Lattice parameter a and basal-plane Drude plasma energy for crystals of space group I4_1/amd, as calculated

Calculations with PBEsol in GPAW 26.7.0 give the lattice parameter a and basal-plane Drude plasma energy for the 6 crystals of space group I4_1/amd in the table below.

```
crystal  a (Å)  basal-plane Drude plasma energy (eV)
Sn       5.811                                 9.438
Si       4.789                                10.622
CaSi2    4.232                                 4.447
AlAg     3.981                                 8.252
NbAl     3.910                                 3.587
TiAl     3.824                                 2.635
```

The basal-plane Drude plasma energy is highest for Si, at 10.622 eV, and lowest for TiAl, at 2.635 eV. Crystals with a higher basal-plane Drude plasma energy mostly have a larger lattice parameter a as well. One exception: Si has a higher basal-plane Drude plasma energy than Sn (10.622 eV against 9.438 eV), while its lattice parameter a is smaller (4.789 Å against 5.811 Å). The mean basal-plane Drude plasma energy is 4.825 eV for the 3 crystals that contain aluminium and 8.169 eV for all the others.